# Calculated band gaps of crystals that contain caesium

Here we have calculated the band gaps for 15 crystals that contain caesium, using LDA as the method and SIESTA as the program, and collected the results in a table. The geometry of each crystal was taken from a previous relaxation, which used r2SCAN as its method. The mean atomic mass in the table is not a result of the calculations. It follows directly from the chemical formula.

| crystal | structure | mean atomic mass (u) | band gap (eV) |
|---|---|---|---|
| CsRbPdBr6 | F-43m | 89.4 | 0.4 |
| CsAg3S2 | C2/m | 86.8 | 0.3 |
| CsCd4AsN2 | P4/mmm | 85.7 | 0.0 |
| CsRbAgBiCl6 | F-43m | 74.8 | 1.6 |
| CsRbPdBr3Cl3 | C2 | 74.5 | 0.4 |
| CsRbAgAuCl6 | F-43m | 73.6 | 0.0 |
| CsRe2BiO8 | P-3m1 | 70.2 | 0.0 |
| Cs2TlMoF6 | Fm-3m | 68.0 | 1.5 |
| Cs2SnCl6 | Fm-3m | 66.4 | 2.4 |
| CsRbAgSbCl6 | F-43m | 66.1 | 1.2 |
| CsRbPdBrCl5 | Imm2 | 64.7 | 0.8 |
| CsZn4AsN2 | P4/mmm | 62.2 | 0.0 |
| CsRbAgAsCl6 | F-43m | 61.4 | 1.1 |
| CsRbPdCl6 | F-43m | 59.7 | 1.1 |
| CsMg4AsN2 | P4/mmm | 41.6 | 0.4 |

The series CsRbAgAsCl6 1.1 eV, CsRbAgSbCl6 1.2 eV, CsRbAgBiCl6 1.6 eV, in which a single element moves down its group, shows a band gap that increases step by step. It is worth checking whether the band gap and the mean atomic mass are related, but in this table there is no clear connection between them. Among the crystals listed, 3 contain nitrogen. Their band gap averages 0.1 eV, compared with 0.9 eV for the others.